### Table of formation energy, band gap, density and mean nearest-neighbour distance for crystals of space group Pm that contain sulfur

With PBEsol in the unnamed code, we calculate the formation energy, band gap, density and mean nearest-neighbour distance of 15 crystals of space group Pm that contain sulfur and list them below.

| crystal | formation energy (eV/atom) | band gap (eV) | density (g/cm³) | mean nearest-neighbour distance (Å) |
|---|---|---|---|---|
| InCuSeS | -0.457 | 0.000 | 5.375 | 2.3573 |
| Cd4TeSe2S | -0.525 | 0.353 | 5.567 | 2.6006 |
| Zn2CdHgS4 | -0.593 | 0.762 | 5.402 | 2.3698 |
| Ga4SeS3 | -0.564 | 1.647 | 4.094 | 2.3379 |
| Y2Au2SO3 | -1.945 | 1.975 | 7.749 | 2.1149 |
| Al4SeS3 | -0.757 | 1.661 | 2.502 | 2.3190 |
| Zn4TeSe2S | -0.611 | 0.895 | 5.268 | 2.4048 |
| Sn2Pb6Te2Se5S | -0.453 | 0.149 | 7.713 | 2.9535 |
| MgMnCu4Si2S8 | -0.637 | 0.810 | 3.719 | 2.2050 |
| AlAgS2 | -0.328 | 0.000 | 4.332 | 2.3844 |
| ScNi6C2S2 | -0.254 | 0.000 | 5.752 | 1.9719 |
| In4SeS3 | -0.521 | 0.670 | 5.541 | 2.5418 |
| Cu4BiSb3S8 | -0.306 | 0.532 | 5.553 | 2.3260 |
| MgZnCd2TeS3 | -0.767 | 1.122 | 4.486 | 2.4387 |
| Ag6WGeS8 | -0.244 | 0.743 | 5.511 | 2.3120 |

On the whole, the crystals with the higher formation energy have the smaller band gap. The tendency fails for Ag6WGeS8 against InCuSeS: the formation energy of Ag6WGeS8 is higher (-0.244 eV/atom versus -0.457 eV/atom), and still its band gap is larger (0.743 eV versus 0.000 eV). Down the group, the band gap goes down steadily: Al4SeS3 1.661 eV, Ga4SeS3 1.647 eV, In4SeS3 0.670 eV.